## Calculated lattice parameter a, Poisson's ratio, bulk modulus and elastic constant C11 of crystals with the cubic perovskite structure

For 20 crystals with the cubic perovskite structure I computed the lattice parameter a, Poisson's ratio, bulk modulus and elastic constant C11 with PET-OMAD-S. The calculations were carried out in UPET, and the table summarizes the results.

```
crystal	a (Å)	Poisson's ratio	bulk modulus (GPa)	C11 (GPa)
KMgF3	3.9915	0.2368	72.0	137.46
BaTaO3	4.0747	0.2879	192.3	377.76
RbPbI3	6.2354	0.3270	16.6	42.79
KTaO3	3.9851	0.2426	192.7	428.95
KCdCl3	5.1564	0.3241	34.1	63.91
RbGeI3	5.8106	0.2461	19.7	49.67
CsCdF3	4.4644	0.3161	61.5	109.56
CsCaH3	4.5389	0.1445	23.7	54.03
RbHgBr3	5.5095	0.3511	27.4	44.61
KMgH3	3.9773	0.1545	35.5	71.94
NaZnF3	3.9932	0.3302	81.6	145.68
HfPbO3	4.1091	0.2835	172.7	342.85
SrSnO3	4.0588	0.2497	152.7	302.17
BaTiO3	3.9745	0.2343	170.7	295.94
CaWO3	3.9358	0.4112	207.6	393.29
BaPbO3	4.2958	0.2635	108.3	218.97
BaNbO3	4.0796	0.2812	178.0	337.02
NbPbO3	4.0446	0.3541	176.8	334.32
BaSnO3	4.1258	0.2333	145.7	275.63
CsPbBr3	5.8728	0.3360	20.1	50.43
```

Of the crystals in the table, KTaO3 has the highest elastic constant C11, 428.95 GPa, and RbPbI3 has the lowest, 42.79 GPa. The bulk modulus and the elastic constant C11 broadly go together in this table. A higher bulk modulus usually comes with a higher elastic constant C11. This does not hold for RbHgBr3 and CsPbBr3. Although RbHgBr3 has the higher bulk modulus (27.4 GPa against 20.1 GPa), its elastic constant C11 (44.61 GPa) is lower than that of CsPbBr3 (50.43 GPa). Splitting the table, the 10 crystals that contain oxygen average 330.69 GPa in elastic constant C11, while the others average 77.01 GPa.